**Computed band gaps for crystals of four elements**

Runs in VASP 6.6.1 with r2SCANh gave the band gaps of the 11 crystals of four elements listed in the table. Structures used here came from an earlier relaxation with PBEsol. Mean atomic masses were taken from the formulas, not from the calculations. These calculations did not show whether all of these crystals can be made. Some of them exist only on paper.

| crystal | mean atomic mass (u) | band gap (eV) |
|---|---|---|
| KAgB2H8 (P3m1) | 15 | 4.23 |
| ScAlGa2O6 (R3) | 31 | 5.62 |
| NaLiNb2O6 (R3) | 31 | 5.28 |
| Mg3Zn4CdO8 (Pm) | 36 | 2.22 |
| KLaTi2O6 (Amm2) | 37 | 3.12 |
| Y3Al2InN6 (P31m) | 43 | 2.26 |
| SrTi2PbO6 (I4mm) | 49 | 3.05 |
| MgScS2I (I-4m2) | 52 | 3.08 |
| La4CrWO12 (Amm2) | 55 | 3.39 |
| MgScTe2I (I-4m2) | 90 | 1.78 |
| Ti4Pt4Sn3Pb (P-43m) | 128 | 1.46 |

Crystals with a larger band gap mostly had a lower mean atomic mass. La4CrWO12 and Mg3Zn4CdO8 were one exception. Although La4CrWO12 had the larger band gap (3.39 eV, against 2.22 eV for Mg3Zn4CdO8), its mean atomic mass of 55 u was higher than the 36 u of Mg3Zn4CdO8. The 6 crystals that contain oxygen had a mean band gap of 3.78 eV. The others had a mean of 2.56 eV. At the top of the range for band gap stood ScAlGa2O6 with 5.62 eV, and at the bottom stood Ti4Pt4Sn3Pb with 1.46 eV.